This table lists the mean nearest-neighbour distance and formation energy of 13 crystals of three elements, calculated with r2SCAN in VASP.

```
crystal           mean nearest-neighbour distance (Å)  formation energy (eV/atom)
PdPtSi2 (Pmc2_1)                                2.428                     -0.6047
ZnGeN2 (Ima2)                                   1.857                      0.1008
Pd3PtSi8 (C2/m)                                 2.396                     -0.2368
BiSb6As (R3m)                                   2.845                      0.0168
CaZn3O4 (Amm2)                                  1.997                     -1.9329
AlInO3 (Cm)                                     1.898                     -2.4624
Sc5InN6 (C2/m)                                  2.235                     -1.8163
K2TeBr6 (P4/mnc)                                2.880                     -1.2771
ZnSiN2 (Ima2)                                   1.774                     -0.5505
ZrAl2B6 (R-3m)                                  1.985                     -0.2842
ZrTiN2 (P3m1)                                   2.195                     -1.9333
TaAsO (P2_1/c)                                  2.198                     -1.3933
LaZrAl8 (C2/m)                                  2.668                     -0.2246
```

The formation energy ranges from -2.4624 eV/atom for AlInO3 to 0.1008 eV/atom for ZnGeN2. No systematic connection between the mean nearest-neighbour distance and the formation energy is apparent in these data. Averaged over the 3 crystals that contain oxygen, the formation energy is -1.9295 eV/atom, while the remaining crystals average -0.6810 eV/atom.